## Overview of effective electron mass and maximum zone-centre phonon frequency without LO shift in crystals of four elements

The values below are effective electron mass and maximum zone-centre phonon frequency without LO shift of 8 crystals of four elements, computed with PBE as implemented in Quantum ESPRESSO 7.5.

| crystal | electron mass (mₑ) | max. phonon at Γ, no LO shift (cm⁻¹) |
|---|---|---|
| Sc2BeP2S (P-6m2) | 0.6 | 907 |
| AlIn2Cu3O6 (C2/m) | 0.5 | 665 |
| RbMgScN2 (P-4m2) | 0.4 | 486 |
| YBi2ClO4 (P4/mmm) | 0.3 | 521 |
| MgGa4CdO8 (F-43m) | 0.2 | 710 |
| MgZn4CdO6 (Cm) | 0.2 | 528 |
| MgZn2HgS4 (P3m1) | 0.1 | 368 |
| Zn2CdHgS4 (P3m1) | 0.1 | 318 |

The 3 crystals that contain zinc have a mean effective electron mass of 0.1 mₑ, the others a mean of 0.4 mₑ. Where the effective electron mass is larger, the maximum zone-centre phonon frequency without LO shift is usually higher too. RbMgScN2 has a larger effective electron mass than MgGa4CdO8 (0.4 mₑ against 0.2 mₑ), yet its maximum zone-centre phonon frequency without LO shift is lower: 486 cm⁻¹ against 710 cm⁻¹.